# Shear modulus, formation energy, bulk modulus and mean nearest-neighbour distance in a set of crystals that contain niobium

The following table gives calculated values for the shear modulus, formation energy, bulk modulus and mean nearest-neighbour distance of 10 crystals that contain niobium. All values come from PET-OMat-S calculations performed in UPET.

```
crystal     structure  shear modulus (GPa)  formation energy (eV/atom)  bulk modulus (GPa)  mean nearest-neighbour distance (Å)
Ta4Nb2CN5          Pm                  169                     -1.0164              296.61                                2.101
TaNbB2             Cc                  200                     -0.7857              268.67                                2.147
HfTiNbVN4        P2/m                  134                     -1.3672              256.87                                2.177
Hf3Nb3C2N4       C2/m                  140                     -1.2243              260.22                                2.231
HfNbC2           C2/c                  176                     -0.7874              256.99                                2.275
Zr4Nb2C3N3       P3m1                  150                     -1.2096              244.70                                2.283
TiTaNb2Ni8        R3m                   87                     -0.2382              196.38                                2.502
TaNbP2             Pc                  112                     -0.9561              196.95                                2.538
Ta3Nb3As5P         Cm                   94                     -0.6477              172.58                                2.600
Nb6SnPb          Pm-3                   16                     -0.0347              140.11                                2.723
```

The shear modulus ranges from 16 GPa for Nb6SnPb to 200 GPa for TaNbB2. As a rule, those crystals whose bulk modulus is higher also have a shear modulus that is higher. Not every crystal fits. Ta4Nb2CN5 has a higher bulk modulus than TaNbB2 (296.61 GPa against 268.67 GPa), but a lower shear modulus (169 GPa against 200 GPa). Those 4 crystals in the table that contain carbon average 159 GPa in shear modulus, while the others average 107 GPa.